# Density and mean nearest-neighbour distance of crystals of space group P2/m

Calculated density and mean nearest-neighbour distance are tabulated for 19 crystals of space group P2/m. Calculations were done with r2SCAN+rVV10 in VASP. No calculation was needed for the mean atomic mass, which follows directly from the formula.

| crystal | mean atomic mass (u) | density (g/cm³) | mean nearest-neighbour distance (Å) |
|---|---|---|---|
| MoSnTe4 | 121 | 6.915 | 2.7635 |
| ZrHfSe4 | 98 | 6.367 | 2.6712 |
| ReSnS4 | 72 | 5.918 | 2.4174 |
| Sb4Te3Se3 | 111 | 6.090 | 2.8725 |
| HfPt2SnSe8 | 110 | 7.664 | 2.5598 |
| ZrTiSe4 | 76 | 5.262 | 2.5952 |
| TiW3 | 150 | 15.893 | 2.6907 |
| HfPdSe4 | 100 | 7.159 | 2.5710 |
| HfTiS4 | 59 | 4.729 | 2.4559 |
| WSnS4 | 72 | 5.625 | 2.4372 |
| Zr3Hf3CN5 | 74 | 10.374 | 2.2591 |
| HfPdS4 | 69 | 5.602 | 2.4418 |
| HfPdTe4 | 133 | 7.714 | 2.7703 |
| ZrHfTe2S2 | 98 | 6.043 | 2.6540 |
| Sb4Se3S3 | 82 | 5.281 | 2.7424 |
| ZrWSe4 | 98 | 7.246 | 2.5852 |
| ZrWTe4 | 131 | 7.855 | 2.7840 |
| HfPt2SnS8 | 79 | 6.264 | 2.4312 |
| NbAlAs2Cl2 | 57 | 4.503 | 2.5315 |

Sb4Te3Se3 has the largest mean nearest-neighbour distance in the table, at 2.8725 Å. Zr3Hf3CN5 has the smallest, at 2.2591 Å. A larger mean nearest-neighbour distance mostly goes with a higher mean atomic mass here. The trend is not followed by Sb4Se3S3 and HfPt2SnSe8. The mean nearest-neighbour distance of Sb4Se3S3 is larger (2.7424 Å, against 2.5598 Å for HfPt2SnSe8), while the mean atomic mass of Sb4Se3S3, at 82 u, is lower than the 110 u of HfPt2SnSe8. Down one group of the periodic table, with all else fixed, the mean nearest-neighbour distance increases steadily: HfPdS4 2.4418 Å, HfPdSe4 2.5710 Å, HfPdTe4 2.7703 Å. For ZrHfSe4 and TiW3, the mean nearest-neighbour distance is nearly identical (2.6712 Å, 2.6907 Å), while the mean atomic mass is clearly different (98 u, 150 u).